We calculated the Fermi velocities for 9 crystals of space group P3m1, using r2SCAN in VASP, and collected the results in the table that follows. Before any of this, the structures had been relaxed with a different method, PBE. The mean atomic mass is just the formula worked out, not something the calculations produce.

| crystal | mean atomic mass (u) | mean Fermi velocity (×10⁵ m/s) |
|---|---|---|
| InCuAu | 125.1 | 10.445 |
| Tl2CO | 109.2 | 4.316 |
| In2CO | 64.4 | 4.194 |
| Nb2PC | 57.2 | 3.889 |
| NbMoN2 | 54.2 | 3.222 |
| TaMoN2 | 76.2 | 2.901 |
| EuSnAsN | 89.9 | 2.683 |
| ZrWC | 95.7 | 2.182 |
| TaNbP2 | 84.0 | 2.019 |

In this table the mean atomic mass and the Fermi velocity don't show any clear relation to each other.